# Crystals of two elements: density and volume per atom

For 11 crystals of two elements, the density and volume per atom were calculated with MACE-MPA-0 in MACE 0.3.16. The values are given below. Mean atomic masses are taken from the formulas, not from the calculations.

```
crystal  structure  mean atomic mass (u)  density (g/cm³)  volume per atom (Å³)
HgPt        P4/mmm                197.84            18.16                  18.1
HgTe     CsCl type                164.09             9.77                  27.9
TaAl          C2/m                103.97            10.28                  16.8
TaO2      P4_2/mnm                 70.98             9.86                  12.0
V3Sn         Pm-3n                 67.88             7.37                  15.3
MoO3        P4/ncc                 35.99             4.09                  14.6
Al4Ni         I4/m                 33.32             3.82                  14.5
Al7Ga         Cmmm                 32.32             3.23                  16.6
Si3C           R3m                 24.07             2.72                  14.7
Si3C2         Imm2                 21.66             2.96                  12.2
SiC2          P3m1                 17.37             3.26                   8.9
```

As a rule, the volume per atom rises with the mean atomic mass in this table. TaO2 and Al7Ga run against this. TaO2 has the higher mean atomic mass (70.98 u against 32.32 u), but its volume per atom, 12.0 Å³, is smaller than the 16.6 Å³ of Al7Ga.

An exception is also observed between Al4Ni and Si3C. With mean atomic mass values of 33.32 u and 24.07 u, the higher mean atomic mass belongs to Al4Ni. However, the volume per atom of Al4Ni (14.5 Å³) is smaller than that of Si3C (14.7 Å³). The largest volume per atom in the table is found for HgTe (27.9 Å³), the smallest for SiC2 (8.9 Å³).